## Surface energy and mean nearest-neighbour distance computed for films with (001) faces

For 7 films with (001) faces, the surface energy and mean nearest-neighbour distance given below were obtained from PET-OMat-S calculations performed with UPET 0.3.1.

| crystal | crystal structure | film | surface energy (J/m²) | mean nearest-neighbour distance (Å) |
|---|---|---|---|---|
| WMo2(001) | Fmmm | 20.2 Å | 2.797 | 2.71 |
| Fe(001) | bcc | 7.0 Å | 2.668 | 2.45 |
| Ni(001) | fcc | 13.9 Å | 2.444 | 2.46 |
| ZrHfO4(001) | P-42_1m | 19.3 Å | 1.633 | 2.04 |
| ZrSi2(001) | Cmcm | 7.3 Å | 1.527 | 2.54 |
| Ba2TiO4(001) | I4/mmm | 6.7 Å | 0.316 | 2.22 |
| Li2MnCoAs2(001) | P-4m2 | 18.7 Å | 0.286 | 2.49 |

A comparison of the surface energy with the mean nearest-neighbour distance reveals no clear trend for the crystals listed. The surface energy is highest for WMo2(001) (2.797 J/m²) and lowest for Li2MnCoAs2(001) (0.286 J/m²).